## Mean nearest-neighbour distance and surface energy for a set of films that contain silicon

The 12 films that contain silicon in the table are listed with their mean nearest-neighbour distance and surface energy. These were obtained from calculations with MACE-MPA-0 in MACE 0.3.16.

```
crystal        crystal structure    film  mean nearest-neighbour distance (Å)  surface energy (J/m²)
Ni2SiGe(100)                P2_1   4.7 Å                                2.383                   0.79
SiGeO4(110)               I4_1md   8.6 Å                                1.780                   0.93
Pd2SiGe(001)              P2_1/m  18.9 Å                                2.476                   1.05
Cd2SiO4(010)                Pbam   4.9 Å                                1.913                   1.11
ThSiO4(110)             I4_1/amd   5.0 Å                                1.775                   1.11
Si2CN4(100)                 Aea2  13.8 Å                                1.486                   1.23
NbSiAs(100)               P4/nmm   5.2 Å                                2.585                   1.89
TiVSi4(010)                 Amm2   5.1 Å                                2.463                   1.91
Si2N2O(010)               Cmc2_1  11.1 Å                                1.659                   1.96
MoSiC2(11-20)                R3m   7.8 Å                                1.892                   2.03
NiSi(100)                   Pnma   7.6 Å                                2.291                   2.03
HfPtSi(001)                 Pnma  15.0 Å                                2.556                   2.09
```

Highest value of surface energy: HfPtSi(001), 2.09 J/m². Lowest value: Ni2SiGe(100), 0.79 J/m². For these crystals, the mean nearest-neighbour distance gives no clear indication of the surface energy. Mean surface energy: 0.92 J/m² for the 3 crystals that contain germanium, 1.71 J/m² for the rest. For Cd2SiO4(010), the mean nearest-neighbour distance is 1.913 Å and the surface energy is 1.11 J/m². For MoSiC2(11-20), these are 1.892 Å and 2.03 J/m². The mean nearest-neighbour distance is nearly the same, the surface energy clearly is not.